Computed maximum atomic spin moment and gap between filled and empty levels: point defects in crystals that contain gallium

The table lists the maximum atomic spin moment and gap between filled and empty levels of 10 point defects in crystals that contain gallium, as calculated with r2SCAN in the unnamed code.

```
crystal     crystal structure                                     defect  max. spin moment of an atom (μB)  gap between filled and empty levels (eV)
AlGa3InP5                 R3m  P vacancy (site 3 of 5), cell of 39 atoms                              0.06                                       0.0
AlGa2In3N6                 Cm                 Cd-doped, cell of 36 atoms                              0.19                                       0.0
AlGaO3                    R32                 Hg-doped, cell of 40 atoms                              0.18                                       0.0
ZnAlGaO4                 Imma                 Au-doped, cell of 28 atoms                              0.41                                       0.0
GaIn3Te4                I-42m                 Fe-doped, cell of 32 atoms                              3.57                                       0.1
YGa2N3                   P3m1           N interstitial, cell of 25 atoms                              0.30                                       0.5
GaCuW2O8                   P2                                    3.12% N                              0.31                                       0.0
Ga2Se3                 I4_1md        Se-on-Ga antisite, cell of 40 atoms                              0.34                                       0.8
LaGaO3                   R-3c                 Pb-doped, cell of 40 atoms                              0.21                                       0.3
Sc3GaO6                   R-3                 Pb-doped, cell of 40 atoms                              0.17                                       0.4
```

When the gap between filled and empty levels and the maximum atomic spin moment are compared across the table, no consistent relation is found. Among the listed crystals, the maximum atomic spin moment is largest for Fe-doped GaIn3Te4, at 3.57 μB, and smallest for the P vacancy in AlGa3InP5, at 0.06 μB. Averaged over the 3 crystals that contain indium, the maximum atomic spin moment is 1.27 μB. For the remaining crystals, the average is 0.27 μB.